**Mean nearest-neighbour distance, band gap and layer spacing of sheets that contain aluminium**

The table below has 6 sheets that contain aluminium in it. The columns are mean nearest-neighbour distance, band gap and layer spacing. None of it is measured. It all comes from LDA runs in CP2K.

```
crystal                 form  mean nearest-neighbour distance (Å)  band gap (eV)  layer spacing (Å)
AlSe                3 layers                                 2.44           1.26              5.350
AlClO               2 layers                                 1.99           5.90              7.619
Al2SeS              3 layers                                 2.36           1.38              7.953
Al2TeSe             3 layers                                 2.53           1.16              8.283
AlBiS3              2 layers                                 2.41           0.19              9.239
Al2GeI2  parallel, I over Ge                                 2.72           0.00              9.851
```

The layer spacing runs from 5.350 Å for AlSe up to 9.851 Å for Al2GeI2. The layer spacing and the band gap mostly pull in opposite directions. The crystals with the larger layer spacing tend to have the smaller band gap. But look at AlClO and AlSe. AlClO has the larger layer spacing, 7.619 Å against 5.350 Å. Yet its band gap is larger: 5.90 eV against 1.26 eV.